The table lists the lattice parameter c and volume per atom of 7 crystals of space group Imma that contain selenium. All values were calculated with PBE in CP2K 2026.2.

\begin{tabular}{lrr}
\hline
crystal & c (Å) & volume per atom (Å³) \\
\hline
CsTeSeO6 & 10.378 & 15.6 \\
TiMoSe4 & 10.108 & 21.6 \\
RbTeSeO6 & 10.310 & 15.3 \\
KTeSeO6 & 10.271 & 15.1 \\
ZrTiSe4 & 10.579 & 24.7 \\
TiSnSe4 & 10.983 & 26.2 \\
HfTiSe4 & 10.513 & 24.3 \\
\hline
\end{tabular}

Crystals with a larger volume per atom mostly have a larger lattice parameter c. One exception is TiMoSe4. It has a larger volume per atom than RbTeSeO6 (21.6 Å³ against 15.3 Å³), but a smaller lattice parameter c (10.108 Å against 10.310 Å). The lattice parameter c ranges from 10.108 Å for TiMoSe4 to 10.983 Å for TiSnSe4. Consider KTeSeO6 10.271 Å, RbTeSeO6 10.310 Å, CsTeSeO6 10.378 Å. One element goes down a group from each crystal to the next. The lattice parameter c rises every time.